# Electron affinity, ionisation energy and band gap of films with (11-20) faces

The electron affinity, ionisation energy and band gap given here for 7 films with (11-20) faces are results of LDA calculations carried out with GPAW 26.7.0. The calculations were based on structures previously relaxed with HSE06.

| crystal | crystal structure | film | electron affinity (eV) | ionisation energy (eV) | band gap (eV) |
|---|---|---|---|---|---|
| MgS(11-20) | wurtzite | 18.1 Å | 3.56 | 6.7 | 3.2 |
| SrGeTeO6(11-20) | P312 | 5.1 Å | 4.07 | 6.2 | 2.1 |
| ZnAlPS(11-20) | R3m | 13.4 Å | 4.19 | 6.0 | 1.8 |
| Zn2BeTeSe2(11-20) | P3m1 | 9.9 Å | 4.03 | 5.8 | 1.7 |
| ZnAlSbTe(11-20) | R3m | 4.3 Å | 3.53 | 5.4 | 1.8 |
| AlBPN(11-20) | P3m1 | 9.5 Å | 3.63 | 5.2 | 1.6 |
| RbGaSbH(11-20) | P3m1 | 10.9 Å | 2.78 | 4.2 | 1.4 |

- The ionisation energy ranges from 4.2 eV for RbGaSbH(11-20) to 6.7 eV for MgS(11-20).
- The ionisation energy mostly increases along with the band gap.
- ZnAlSbTe(11-20) does not follow this tendency. Compared with Zn2BeTeSe2(11-20), it has the larger band gap (1.8 eV against 1.7 eV), but the lower ionisation energy (5.4 eV against 5.8 eV).